**Density of states near the Fermi level, volume per atom, density and formation energy in crystals of space group Pmm2 that contain silicon**

The table lists the density of states near the Fermi level, volume per atom, density and formation energy of 12 crystals of space group Pmm2 that contain silicon, calculated with PBE in VASP.

| crystal | DOS within 0.2 eV of the Fermi level (states/eV per atom) | volume per atom (Å³) | density (g/cm³) | formation energy (eV/atom) |
|---|---|---|---|---|
| ZrV3Si4 | 0.75 | 14.38 | 5.144 | -0.31 |
| BaCaAu2Si2 | 0.58 | 25.30 | 6.864 | -0.58 |
| ZrTiMo2Si4 | 0.57 | 15.86 | 5.802 | -0.34 |
| TiTaSi2 | 0.57 | 15.32 | 7.724 | -0.38 |
| ZrTiNb2Si4 | 0.56 | 16.17 | 5.612 | -0.42 |
| ZrTaSi2 | 0.54 | 16.98 | 8.030 | -0.36 |
| ZrTi3Si4 | 0.47 | 15.79 | 4.565 | -0.51 |
| TiTa2WSi4 | 0.44 | 15.50 | 9.451 | -0.26 |
| TaNb2VSi4 | 0.44 | 15.39 | 7.148 | -0.32 |
| ZrTa2WSi4 | 0.41 | 16.37 | 9.502 | -0.24 |
| Si5Pb3 | 0.32 | 27.89 | 5.671 | 0.37 |
| Si3SnPbC3 | 0.16 | 15.29 | 6.056 | 0.34 |

A higher formation energy generally goes with a lower density of states near the Fermi level in this set. ZrV3Si4 and ZrTi3Si4 run counter to this trend. The formation energy is -0.31 eV/atom for ZrV3Si4 and -0.51 eV/atom for ZrTi3Si4, whereas the density of states near the Fermi level is 0.75 states/eV per atom and 0.47 states/eV per atom, so that the density of states near the Fermi level of ZrV3Si4 is higher despite its higher formation energy.

The density of states near the Fermi level ranges from 0.16 states/eV per atom for Si3SnPbC3 to 0.75 states/eV per atom for ZrV3Si4. The 6 crystals that contain zirconium have a mean density of states near the Fermi level of 0.55 states/eV per atom, the others one of 0.42 states/eV per atom.

It should be kept in mind that such calculations do not show whether every crystal listed can be made. Some have so far been described only on paper.